Calculations with PBE+D3(BJ) in VASP were carried out for 6 crystals of space group P6_3/mmc. The table gives the resulting density, static permittivity and electronic permittivity. The mean atomic mass listed in the table is not a result of the calculations but follows directly from the chemical formula.

| crystal | density (g/cm³) | static relative permittivity | electronic relative permittivity | mean atomic mass (u) |
|---|---|---|---|---|
| GaS | 3.94 | 8.88 | 6.5 | 50.89 |
| MoS2 | 5.13 | 12.87 | 12.7 | 53.36 |
| NaI | 3.16 | 4.95 | 2.9 | 74.95 |
| WS2 | 7.88 | 11.65 | 11.6 | 82.65 |
| MoSe2 | 7.12 | 14.80 | 14.4 | 84.63 |
| WSe2 | 9.52 | 13.29 | 13.1 | 113.93 |

The highest static permittivity in the table belongs to MoSe2 (14.80), the lowest to NaI (4.95). Without exception, the order of the crystals by static permittivity matches their order by electronic permittivity.